Listed here are outward shift of the neighbours, maximum shift of a host atom and defect formation energy for 7 point defects in crystals that contain oxygen. They were obtained from calculations with Quantum ESPRESSO at the PBEsol level.

| crystal | crystal structure | defect | mean outward shift of neighbours (Å) | max. shift of a host atom (Å) | defect formation energy (eV) |
|---|---|---|---|---|---|
| CuCrO2 | C2/m | Cr-on-Cu antisite, cell of 32 atoms | 0.1 | 0.071 | 0.34 |
| BaTiO3 | Amm2 | Ba vacancy, cell of 29 atoms | 0.0 | 0.091 | 9.15 |
| Zn3BeO4 | I-42m | Be vacancy, cell of 31 atoms | 0.2 | 0.235 | 8.46 |
| LiTiCrO4 | Imma | Cr vacancy, cell of 27 atoms | 0.2 | 0.235 | 4.41 |
| HfTi3O8 | Immm | Ti vacancy (site 1 of 2), cell of 35 atoms | 0.2 | 0.298 | 15.42 |
| IrO2 | – | Ir vacancy, sheet, cell of 35 atoms | 0.4 | 0.365 | -1.57 |
| Ga2CdO4 | spinel | O vacancy, cell of 27 atoms | -0.1 | 0.560 | 3.87 |

No clear dependence of the maximum shift of a host atom on the defect formation energy can be read from the table. Averaged over the 3 crystals that contain titanium, the defect formation energy is 9.66 eV, against 2.78 eV for the remaining crystals. Only neutral defects are considered. Atoms are exchanged with the pure elements.